This table holds calculated formation energies of 11 crystals of space group P4mm. Method: PBE, program: GPAW 26.7.0. The atomic mass column is taken from the chemical formula alone.

\begin{tabular}{lrr}
\hline
crystal & formation energy (eV/atom) & mean atomic mass (u) \\
\hline
MnCr3GaSn & 0.140 & 66.56 \\
Cs2Na2PBr & -0.778 & 70.45 \\
Al3NiPtRu & -0.774 & 72.63 \\
Zr2Ge2PBr & -0.782 & 73.10 \\
HfFeCo3Ni3 & -0.180 & 73.40 \\
Ta3V3N4 & -0.900 & 75.17 \\
Cs2BrCl & -1.906 & 95.29 \\
TiTaCoRu & -0.397 & 97.20 \\
InAg9SnSb & -0.005 & 110.51 \\
TaFeNiPt & -0.228 & 122.64 \\
FeNiPtW & -0.081 & 123.36 \\
\hline
\end{tabular}

Formation energy ranges from -1.906 eV/atom for Cs2BrCl to 0.140 eV/atom for MnCr3GaSn. Between the mean atomic mass and the formation energy of these crystals no clear connection appears. Split by whether they contain bromine, the crystals give mean formation energy values of -1.155 eV/atom (3 crystals) and -0.303 eV/atom (the rest).

Some of these crystals exist only on paper. Calculations like these do not tell whether all of them can be made.